## Record of effective electron mass and minimum direct gap for crystals of space group I4/mmm

Below: effective electron mass and minimum direct gap for 6 crystals of space group I4/mmm, as calculated with LDA in SIESTA. Geometry: relaxed with PBEsol prior to the calculations recorded here. The mean atomic mass was added from the formula and did not come from the calculations.

| crystal | mean atomic mass (u) | electron mass (mₑ) | minimum direct gap (eV) |
|---|---|---|---|
| Hf2Pb3S7 | 100.25 | 0.26 | 1.0 |
| Ba3In2O6 | 67.06 | 0.29 | 1.4 |
| Cs3Ca2Cl7 | 60.59 | 0.40 | 5.2 |
| Rb3Ca2Cl7 | 48.73 | 0.41 | 4.9 |
| K3Ca2Cl7 | 37.13 | 0.43 | 4.7 |
| Na3Ca2Cl7 | 33.11 | 0.51 | 3.5 |

No crystal broke the pattern: the sequence by effective electron mass was the sequence by mean atomic mass read backwards.